VASP calculations at the r2SCAN+rVV10 level were carried out for 6 sheets that contain arsenic, and the resulting minimum direct gap, ionisation energy and electron affinity are tabulated below. The geometries used here had been relaxed with r2SCAN+D3(BJ).

```
crystal          form  minimum direct gap (eV)  ionisation energy (eV)  electron affinity (eV)
As2Se3       2 layers                    0.957                    5.26                   4.432
B2AsN        2 layers                    1.811                    5.52                   3.708
Ge3As2P  single layer                    1.971                    5.68                   3.792
As2O3        3 layers                    4.014                    6.21                   2.200
SbAsI6   single layer                    2.341                    6.23                   3.961
SbAsO4   single layer                    4.287                    6.98                   2.719
```

Of all entries, the ionisation energy is highest for SbAsO4 (6.98 eV) and lowest for As2Se3 (5.26 eV). Crystals with a larger minimum direct gap tend to have a higher ionisation energy as well. An exception is formed by As2O3 and SbAsI6: the minimum direct gap of As2O3 (4.014 eV) is larger than that of SbAsI6 (2.341 eV), yet its ionisation energy (6.21 eV) is lower than that of SbAsI6 (6.23 eV).